## Results for crystals of space group R-3c: band gaps

For 6 crystals of space group R-3c, the band gaps were calculated with rSCAN using GPAW, and the table gives the results. Before these calculations, all structures had been relaxed with r2SCAN. The mean atomic mass is not a calculated result but follows from the formula.

| crystal | band gap (eV) | mean atomic mass (u) |
|---|---|---|
| LaNiO3 | 0.00 | 49 |
| LaVO3 | 0.00 | 48 |
| TeO3 | 1.93 | 44 |
| InF3 | 5.04 | 43 |
| GaF3 | 5.91 | 32 |
| AlF3 | 9.06 | 21 |

Where the band gap is larger, the mean atomic mass is usually lower. The band gap decreases step by step along AlF3 9.06 eV, GaF3 5.91 eV, InF3 5.04 eV, where only one element changes down a group. For the rest of the table the mean band gap is 6.67 eV, compared with 0.64 eV for the 3 crystals that contain oxygen.